All mean nearest-neighbour distance, band gap and density values for the 9 crystals that contain indium below were calculated in SIESTA at the PBE+D3 level.

| crystal | mean nearest-neighbour distance (Å) | band gap (eV) | density (g/cm³) |
|---|---|---|---|
| Al2GaInSbAs5 (Cm) | 2.525 | 0.354 | 4.68 |
| AlIn2P3 (P3m1) | 2.472 | 1.181 | 3.97 |
| GaInN2 (Cm) | 2.024 | 0.420 | 6.37 |
| GaInN2 (P-4m2) | 2.040 | 0.289 | 6.37 |
| GaInP2 (P-4m2) | 2.449 | 0.899 | 4.35 |
| Al2GaInAs3P (Amm2) | 2.479 | 0.491 | 4.23 |
| AlInP6O18 (P1) | 1.574 | 4.557 | 3.18 |
| InN (zinc blende) | 2.193 | 0.000 | 6.58 |
| AlGa2InSb4 (P3m1) | 2.709 | 0.000 | 5.10 |

- The density is highest for InN, at 6.58 g/cm³, and lowest for AlInP6O18, at 3.18 g/cm³.
- The band gap and the density tend to move in opposite directions: where the band gap is larger, the density is mostly lower.
- The tendency does not hold for every pair. GaInN2 (Cm) has the larger band gap (0.420 eV against 0.000 eV for AlGa2InSb4), yet its density of 6.37 g/cm³ is higher than that of AlGa2InSb4, at 5.10 g/cm³.
- Taken separately, the 3 crystals that contain nitrogen average 6.44 g/cm³ in density, and the rest average 4.25 g/cm³.

The band gaps obtained with PBE+D3 are, as a rule, smaller than those found by measurement.